## Summary of Debye temperature and mean nearest-neighbour distance for crystals of two elements

This memo covers 9 crystals of two elements. Their Debye temperature and mean nearest-neighbour distance were calculated with GPAW using LDA, and the results are tabulated below.

| crystal | structure | elastic Debye temperature (K) | mean nearest-neighbour distance (Å) |
|---|---|---|---|
| Si3Ge | R-3m | 524.07 | 2.35 |
| Si5Sn | P3m1 | 441.48 | 2.37 |
| Si7Sn | P-43m | 501.89 | 2.38 |
| Al2Pt | antifluorite | 299.45 | 2.54 |
| Au3Rh | Cu3Au type | 181.99 | 2.83 |
| GaTe | rock salt | 221.79 | 2.87 |
| Na2Se | antifluorite | 276.64 | 2.88 |
| ScAg | CsCl type | 287.03 | 2.89 |
| SnPb | P4/mmm | 117.65 | 3.38 |

At the top of the range for Debye temperature is Si3Ge, with 524.07 K. At the bottom is SnPb, with 117.65 K. Crystals whose Debye temperature is higher mostly show a smaller mean nearest-neighbour distance. Compare ScAg with Au3Rh: Debye temperature 287.03 K against 181.99 K, mean nearest-neighbour distance 2.89 Å against 2.83 Å. Here the higher Debye temperature comes with a larger mean nearest-neighbour distance, contrary to the tendency. The 3 crystals that contain silicon have a mean Debye temperature of 489.15 K, against 230.76 K for the remainder.